We calculate the ionisation energy, band gap and electron affinity of 10 films with (10-11) faces with PBE, using GPAW, and collect the results below.

```
crystal          crystal structure              film  ionisation energy (eV)  band gap (eV)  electron affinity (eV)
TiO2(10-11)                 P3_121             7.8 Å                    7.87          3.370                     4.5
NaSbO3(10-11)                  R-3             4.5 Å                    6.38          2.359                     4.0
Si(10-11)                      R-3  15.1 Å, H-capped                    4.21          0.218                     4.0
BaAg2S2(10-11)               P-3m1            13.5 Å                    4.78          0.908                     3.9
Ge(10-11)                 P6_3/mmc  14.0 Å, H-capped                    4.35          0.487                     3.9
CaZn2As2(10-11)              P-3m1             6.4 Å                    4.74          0.919                     3.8
BaMg2Sb2(10-11)              P-3m1            14.9 Å                    4.60          0.803                     3.8
CaZn2Sb2(10-11)              P-3m1             6.9 Å                    4.32          0.590                     3.7
Hf2P2S(10-11)                P-3m1             6.2 Å                    3.79          0.464                     3.3
C(10-11)                  P6_3/mmc   4.8 Å, H-capped                    3.92          3.034                     0.9
```

The ionisation energy and the electron affinity mostly increase together across the table. The trend fails for CaZn2As2(10-11) against Si(10-11): CaZn2As2(10-11) leads in ionisation energy (4.74 eV against 4.21 eV), but its electron affinity is smaller (3.8 eV against 4.0 eV). TiO2(10-11) tops the table in electron affinity with 4.5 eV. C(10-11) sits at the bottom with 0.9 eV.